For 10 crystals of space group R32, the Young's modulus, mean nearest-neighbour distance and elastic constant C33 were calculated with PET-OMat-S using UPET. The results are given in the table.

| crystal | Young's modulus (GPa) | mean nearest-neighbour distance (Å) | C33 (GPa) |
|---|---|---|---|
| Ti2TaN3 | 468.64 | 2.175 | 701 |
| TaW2N3 | 428.91 | 2.214 | 569 |
| Cr3Mo3Ge2 | 275.31 | 2.449 | 379 |
| VGaO3 | 195.77 | 1.990 | 277 |
| Cr3Mo3Sn2 | 172.36 | 2.546 | 255 |
| Co5Mo3 | 169.78 | 2.374 | 258 |
| V3S2 | 130.84 | 2.310 | 253 |
| Cr3Mo3Pb2 | 107.11 | 2.606 | 183 |
| Co3Au3O8 | 74.35 | 1.963 | 156 |
| Fe3Au3O8 | 69.05 | 1.985 | 165 |

No clear relation between the Young's modulus and the mean nearest-neighbour distance is apparent in this table. The largest mean nearest-neighbour distance in the table is found for Cr3Mo3Pb2, with 2.606 Å. The smallest mean nearest-neighbour distance is that of Co3Au3O8, with 1.963 Å.